## Crystals that contain nitrogen: volume per atom and density of states near the Fermi level

We look at the volume per atom and density of states near the Fermi level of 10 crystals that contain nitrogen. The numbers are calculated, not measured. The method is HSE06, and the program is the unnamed code.

```
crystal           volume per atom (Å³)  DOS within 0.2 eV of the Fermi level (states/eV per atom)
InCd2N (R-3m)                    19.05                                                      0.249
HfMo2N (Cmmm)                    14.39                                                      0.533
Zr2CN (Pnnm)                     12.39                                                      0.218
TiMoN (Imma)                     11.76                                                      0.451
ZrNbCN (R3m)                     11.53                                                      0.282
Hf2Nb2CN3 (P4mm)                 11.24                                                      0.274
ZrNb2WN4 (P3m1)                  10.63                                                      0.320
HfTi2TaN4 (Pmm2)                 10.20                                                      0.340
Ti2CN (Pnnm)                      9.69                                                      0.249
Ti3MoN4 (P-6m2)                   9.58                                                      0.364
```

Compare the density of states near the Fermi level with the volume per atom. No clear pattern connects the two in this table.